**Point defects in crystals that contain boron compared by change in volume per atom and distance to the site's neighbours**

For 15 point defects in crystals that contain boron, the table gives change in volume per atom and distance to the site's neighbours. The values come from r2SCAN calculations that I run in VASP 6.6.1.

```
crystal	crystal structure	defect	change in volume (%)	mean distance to neighbours (Å)
Ni20Sn3B6	Fm-3m	Fe-doped, cell of 29 atoms	0.54	2.10
B2PN	P-4m2	12.5% Si	6.76	1.95
B4AsN3	Pmm2	6.25% Ge	4.42	1.88
TaB2	P6/mmm	12.5% Nb	0.12	2.44
W2B	I4/mcm	Hf-doped, cell of 24 atoms	1.30	2.80
Hf4BC3	Pm-3m	O-doped, cell of 32 atoms	-1.02	2.34
HfTiB4	P6/mmm	V-doped, cell of 24 atoms	-1.11	2.37
KB6	Pm-3m	Cl-doped, cell of 28 atoms	5.08	2.30
Al5BN6	R3	Si-doped, cell of 48 atoms	2.01	1.77
Ga2InBP4	Pmm2	12.5% Zn	-0.45	2.31
GaB5As6	Pmm2	Pb-doped, cell of 24 atoms	8.01	2.61
CrBO3	R-3c	N-doped, cell of 40 atoms	-0.09	1.47
YRu3B2	P6/mmm	25% P	4.82	2.28
B6P5N	Cm	Si-doped, cell of 48 atoms	1.85	1.83
Ga4B2Sb3As3	P3m1	8.33% Sn	2.07	2.69
```

Of all the crystals here, Pb-doped GaB5As6 comes out with the largest change in volume per atom (8.01 %), while V-doped HfTiB4 has the smallest (-1.11 %). In this table, the change in volume per atom does not follow the distance to the site's neighbours in any clear way. Of the crystals in the table, 3 contain arsenic. Their mean change in volume per atom is 4.83 %, against 1.65 % for the others.